Crystals of space group P-1, calculated minimum direct gaps

We ran PBE0@PBE calculations in GPAW 26.7.0 for 9 crystals of space group P-1 and report their minimum direct gaps in the following table. All structures were first relaxed with PBEsol and then used as they were. The column with the mean atomic mass needs no calculation, since the formula fixes it.

```
crystal,mean atomic mass (u),minimum direct gap (eV)
Na4PbO4,40.4,3.549
Na4SnO4,30.5,4.494
Li4SnO4,23.4,4.925
Na4GeO4,25.4,5.459
Li4TeO5,23.5,5.602
KLi3GeO4,21.8,6.198
Li4GeO4,18.3,6.689
Li4SiO4,13.3,7.664
Ca2MgP2H4O10,17.4,8.433
```

In most cases, the crystal with the higher mean atomic mass has the smaller minimum direct gap. Compare Na4GeO4 and Li4SnO4: Na4GeO4 has a higher mean atomic mass, 25.4 u against 23.4 u, and still its minimum direct gap of 5.459 eV is larger than the 4.925 eV of Li4SnO4. At the top of the range in minimum direct gap sits Ca2MgP2H4O10 with 8.433 eV, and at the bottom Na4PbO4 with 3.549 eV.